**Computed minimum direct gap and refractive index for crystals that contain silicon**

Using VASP 6.6.1 with LDA, I obtained the minimum direct gap and refractive index of 12 crystals that contain silicon, listed in the table below. The crystal structures had been relaxed with r2SCAN before these calculations.

```
crystal    structure  minimum direct gap (eV)  long-wavelength refractive index
SiO2           I-42d                      5.7                              1.50
HfSiO4      I4_1/amd                      5.7                              1.99
SiO2          C222_1                      5.5                              1.50
ThSiO4      I4_1/amd                      5.0                              1.94
Si3N4         P6_3/m                      4.4                              2.06
SiC2N4         Pn-3m                      4.2                              1.62
Sr2HfSiO6      Fm-3m                      4.2                              2.07
SiC         wurtzite                      3.9                              2.66
HfZn2SiO6         R3                      3.4                              2.12
Hf3SiO8         Immm                      2.6                              2.16
Zn2SiSnO6         R3                      2.2                              2.08
HfSiS4      I4_1/amd                      1.7                              2.96
```

For Si3N4 and Zn2SiSnO6 I obtain nearly equal refractive indices (2.06 and 2.08) but distinctly different minimum direct gaps, namely 4.4 eV and 2.2 eV. As a rule, though with some exceptions, I find a smaller minimum direct gap for crystals whose refractive index is higher. The tendency does not hold for SiC and Zn2SiSnO6. The refractive index of SiC is higher (2.66, against 2.08 for Zn2SiSnO6). Its minimum direct gap is larger (3.9 eV, against 2.2 eV).